### Crystals that contain platinum: computed degree of spin polarisation near the Fermi level, Fermi velocity and maximum atomic spin moment

This table holds 7 crystals that contain platinum. Its columns give the degree of spin polarisation near the Fermi level, Fermi velocity and maximum atomic spin moment. All values came from LDA (VWN) calculations in FLEUR MaX-R8.1. The crystal structures had been relaxed with PBEsol before these calculations.

```
crystal	degree of spin polarisation (%)	mean Fermi velocity (×10⁵ m/s)	max. spin moment of an atom (μB)
MnPt3 (Cu3Au type)	33.97	3.851	3.605
Fe2NiPt (Pmmm)	35.55	3.700	2.643
Fe2Pt (CdI2 type)	66.52	2.641	2.670
MnCoPdPt (P4mm)	54.16	2.814	3.548
FeNi2Pt (Cmmm)	57.98	2.725	2.866
CoAgPtRu (Pmmm)	19.65	2.503	1.549
NiPt (WC type)	73.03	2.422	0.799
```

The Fermi velocity was highest for MnPt3 (3.851 ×10⁵ m/s) and lowest for NiPt (2.422 ×10⁵ m/s). We saw a tendency in the table. Where the maximum atomic spin moment was larger, the Fermi velocity was mostly higher too. FeNi2Pt went against this. Its maximum atomic spin moment was larger than that of Fe2NiPt (2.866 μB against 2.643 μB). Yet its Fermi velocity was lower: 2.725 ×10⁵ m/s against 3.700 ×10⁵ m/s. The maximum atomic spin moment was almost equal for Fe2NiPt (2.643 μB) and Fe2Pt (2.670 μB). The Fermi velocity was not: 3.700 ×10⁵ m/s and 2.641 ×10⁵ m/s.